## Calculated band gaps of crystals of three elements

Using VASP 6.6.1 and the TPSS method, we computed the band gaps for 8 crystals of three elements, and the table gathers them in one place. All structures had already been relaxed with rev-vdW-DF2. The calculations here used those structures. The mean atomic mass comes straight from the formula. It is not an output of the calculations.

```
crystal   structure  band gap (eV)  mean atomic mass (u)
Al2PN         P-3m1           0.00                    25
ReMoS4        P-6m2           0.00                    68
B6SbN5          R32           0.83                    21
SeSI4          Cmmm           0.81                   103
ReSnSe4       P-3m1           0.00                   103
Ga2Te2Se       R-3m           0.00                    95
B6AsN5          R32           1.64                    17
B6PN5           R32           1.93                    14
```

The mean atomic mass and the band gap tend to move in opposite directions in this table. A crystal with a higher mean atomic mass will most often have a smaller band gap. A few may break the pattern. Here is a case that breaks the rule. SeSI4 has a mean atomic mass of 103 u, Al2PN one of 25 u. So the mean atomic mass is higher for SeSI4. Its band gap is 0.81 eV, though, and that is larger than 0.00 eV for Al2PN. Take the series B6PN5 1.93 eV, B6AsN5 1.64 eV, B6SbN5 0.83 eV. One element is swapped for the next one down its group. Each swap lowers the band gap.